Estimated Vickers hardness and volume per atom for a set of crystals of space group Cm that contain tin: calculated values

This section reports calculated estimated Vickers hardness and volume per atom for 11 crystals of space group Cm that contain tin. All values were obtained with GFN1-xTB as implemented in tblite.

| crystal | estimated Vickers hardness (GPa) | volume per atom (Å³) |
|---|---|---|
| Si11Sn | 6.43 | 22.6 |
| Si6GeSn5 | 3.85 | 26.3 |
| SiGe9Sn2 | 4.60 | 25.2 |
| Si2Ge3Sn | 4.87 | 24.5 |
| Ge3Sn | 4.37 | 26.1 |
| Ge7Sn | 4.40 | 25.2 |
| Si4Ge5Sn2C | 4.89 | 21.7 |
| Si4SnC5 | 18.39 | 11.6 |
| SiGe2Sn3 | 3.21 | 27.9 |
| Si10GeSn | 6.40 | 22.8 |
| Si3SnC4 | 17.34 | 11.7 |

- There is a general tendency for the estimated Vickers hardness to be lower in crystals with a larger volume per atom.
- Not every pair follows the trend, however. Si11Sn has a larger volume per atom than Si4Ge5Sn2C, with 22.6 Å³ compared with 21.7 Å³, but its estimated Vickers hardness of 6.43 GPa is higher than the 4.89 GPa of Si4Ge5Sn2C.
- At the two ends of the range in estimated Vickers hardness are SiGe2Sn3, with 3.21 GPa, and Si4SnC5, with 18.39 GPa.